Crystals of space group R-3 that contain bismuth: lattice parameter a and band gap on the k-point mesh

The table below lists lattice parameter a and band gap on the k-point mesh for 6 crystals of space group R-3 that contain bismuth, calculated with PBE+U in VASP. Zero stands for any gap under 0.1 eV.

| crystal | a (Å) | gap on the k-point mesh (eV) |
|---|---|---|
| SrMn2Bi2O8 | 5.080 | 0.8 |
| BaMn2Bi2O8 | 5.123 | 0.9 |
| SrNi2Bi2O8 | 5.309 | 0.3 |
| BaCo2Bi2O8 | 5.334 | 0.0 |
| CoAgBiO4 | 5.397 | 0.0 |
| EuPt5Bi | 5.493 | 0.0 |

Among these crystals the lattice parameter a is largest for EuPt5Bi (5.493 Å) and smallest for SrMn2Bi2O8 (5.080 Å). As a tendency, the crystals whose lattice parameter a is larger show a smaller band gap on the k-point mesh. Compared with SrMn2Bi2O8, BaMn2Bi2O8 has a larger lattice parameter a, 5.123 Å against 5.080 Å. Its band gap on the k-point mesh, however, is larger: 0.9 eV against 0.8 eV.